## Computed values of minimum direct gaps for crystals of two elements

The table below lists the minimum direct gaps of 9 crystals of two elements, as I calculated them with HSE03 in VASP. The crystal structures come from an earlier relaxation with PBE. No calculation was needed for the mean atomic mass, since the formula fixes it.

| crystal | structure | mean atomic mass (u) | minimum direct gap (eV) |
|---|---|---|---|
| BN | zinc blende | 12.41 | 10.3 |
| TiO2 | C2/m | 26.62 | 4.2 |
| ZrO2 | P4_2/nmc | 41.07 | 5.5 |
| Y2O3 | P-3m1 | 45.16 | 5.6 |
| Y2O3 | R-3c | 45.16 | 5.9 |
| Si3Sn | R3m | 50.74 | 0.7 |
| Si5Ge7 | P3m1 | 54.07 | 1.1 |
| PtAs2 | Pa-3 | 114.97 | 1.2 |
| PbTe | rock salt | 167.40 | 1.1 |

Of the crystals listed, BN has the largest minimum direct gap (10.3 eV) and Si3Sn the smallest minimum direct gap (0.7 eV). I find that a larger minimum direct gap usually goes with a lower mean atomic mass here. I note Y2O3 (R-3c) and TiO2 as one departure from the rule. The minimum direct gap of Y2O3 (R-3c) (5.9 eV) is larger than that of TiO2 (4.2 eV), and still its mean atomic mass, 45.16 u, is higher than 26.62 u.